Here we compare 7 crystals of space group C2 that contain sulfur. We calculate their maximum atomic spin moment, band gap and formation energy with PBEsol, using GPAW 26.7.0. The column of mean atomic mass needs no calculation. We read it off the formula.

| crystal | max. spin moment of an atom (μB) | mean atomic mass (u) | band gap (eV) | formation energy (eV/atom) |
|---|---|---|---|---|
| V2MnCuS7 | 3.02 | 40.44 | 0.000 | -0.477 |
| VSn3Se2S6 | 0.79 | 63.11 | 0.000 | -0.467 |
| Tl2Fe2Ni2Te3S | 1.92 | 105.27 | 0.000 | -0.153 |
| Ga2NiSe2S2 | 1.03 | 60.03 | 0.000 | -0.452 |
| Tl2Fe2Ni2TeS3 | 1.61 | 86.16 | 0.000 | -0.319 |
| Ti2FeSeS2 | 2.38 | 49.11 | 0.000 | -1.010 |
| KCrAs2S7 | 2.53 | 42.31 | 0.436 | -0.376 |

- The formation energy ranges from -1.010 eV/atom for Ti2FeSeS2 to -0.153 eV/atom for Tl2Fe2Ni2Te3S.
- On the whole, the crystals with the higher formation energy also have the higher mean atomic mass.
- Compare KCrAs2S7 and VSn3Se2S6. The formation energy of KCrAs2S7 is higher, -0.376 eV/atom against -0.467 eV/atom, but its mean atomic mass is lower: 42.31 u against 63.11 u.
- On average, the formation energy is -0.643 eV/atom for the 3 crystals that contain selenium and -0.331 eV/atom for the others.